Calculated Debye temperature and minimum optical phonon frequency for crystals that contain nitrogen

For 7 crystals that contain nitrogen the calculated Debye temperature and minimum optical phonon frequency are given below. The calculations used LDA and were run in VASP 6.6.1.

```
crystal	structure	elastic Debye temperature (K)	min. optical phonon at Γ (cm⁻¹)
BN	wurtzite	1931.5	474.8
InB3N4	P-43m	903.4	277.4
AlBAsN	R3m	710.3	153.5
YScInN3	Imm2	591.3	122.1
WMoN2	Pmm2	573.0	118.1
CrWMo2N4	P-3m1	743.4	109.9
RhRu3N	Pm-3m	547.7	-173.6
```

Broadly, a higher Debye temperature comes with a higher minimum optical phonon frequency in this table, although the pattern is not strict. The tendency does not hold for CrWMo2N4 and YScInN3. Although CrWMo2N4 has the higher Debye temperature, 743.4 K compared with 591.3 K, its minimum optical phonon frequency of 109.9 cm⁻¹ is lower than the 122.1 cm⁻¹ of YScInN3. The mean minimum optical phonon frequency is 301.9 cm⁻¹ for the 3 crystals that contain boron and 44.1 cm⁻¹ for the rest. The minimum optical phonon frequency is highest for BN, with 474.8 cm⁻¹, and lowest for RhRu3N, with -173.6 cm⁻¹.

Negative entries in the phonon frequency table are how imaginary frequencies are listed here. Where one appears, the structure is not stable in the form that was computed.